## Computed density of states near the Fermi level and Fermi velocity for crystals of two elements

In a series of Elk 10.4.9 calculations with PBEsol+SOC, the density of states near the Fermi level and Fermi velocity were determined for 8 crystals of two elements, and the table summarizes the outcome. The crystal structures were taken from an earlier relaxation with r2SCAN. The column giving the mean atomic mass is determined by the formula of each crystal rather than by the calculations.

```
crystal            mean atomic mass (u)  DOS within 0.2 eV of the Fermi level (states/eV per atom)  mean Fermi velocity (×10⁵ m/s)
TaAl (P4/mmm)                       104                                                       0.34                           5.565
FeSe (rock salt)                     67                                                       2.01                           2.130
InC (rock salt)                      63                                                       0.52                           7.794
ZrC (rock salt)                      52                                                       0.15                           5.351
K3Sr (Cu3Au type)                    51                                                       1.05                           5.202
GaP (rock salt)                      50                                                       0.53                           8.221
FeS (rock salt)                      44                                                       1.62                           2.566
FeO (rock salt)                      36                                                       0.64                           3.069
```

As a rule, though not without exceptions, the crystals with a higher Fermi velocity are those with a lower density of states near the Fermi level. One pair that departs from this trend is GaP and ZrC. Although the Fermi velocity of GaP is higher (8.221 ×10⁵ m/s compared with 5.351 ×10⁵ m/s), its density of states near the Fermi level of 0.53 states/eV per atom is higher than the 0.15 states/eV per atom found for ZrC.